Notes on lattice parameter a, density and formation energy of crystals of space group I-42m that contain sulfur

Below are the lattice parameter a, density and formation energy for 9 crystals of space group I-42m that contain sulfur. All values are my own calculations, done with PBEsol in SIESTA.

| crystal | a (Å) | density (g/cm³) | formation energy (eV/atom) |
|---|---|---|---|
| Zn2AlCuS4 | 5.337 | 3.8 | −0.83 |
| Zn2GaCuS4 | 5.354 | 4.3 | −0.72 |
| Zn2InCuS4 | 5.450 | 4.5 | −0.67 |
| ScGaAg2S4 | 5.615 | 4.3 | −0.84 |
| InCd2CuS4 | 5.651 | 4.8 | −0.59 |
| HfAu4S4 | 5.920 | 9.2 | −0.26 |
| Hf3NbS8 | 6.092 | 6.3 | −1.37 |
| SrCdPb2S6 | 6.851 | 5.0 | −0.51 |
| SrCaPb2S6 | 6.918 | 4.5 | −0.95 |

On the whole, the density is higher where the lattice parameter a is larger. One pair that does not fit is SrCaPb2S6 (lattice parameter a 6.918 Å, density 4.5 g/cm³) and HfAu4S4 (lattice parameter a 5.920 Å, density 9.2 g/cm³). The lattice parameter a of SrCaPb2S6 is larger, and still its density is lower. I get the highest density for HfAu4S4, at 9.2 g/cm³, and the lowest density for Zn2AlCuS4, at 3.8 g/cm³.

Calculations of this kind leave open whether all these crystals can be made. Some of them exist only on paper.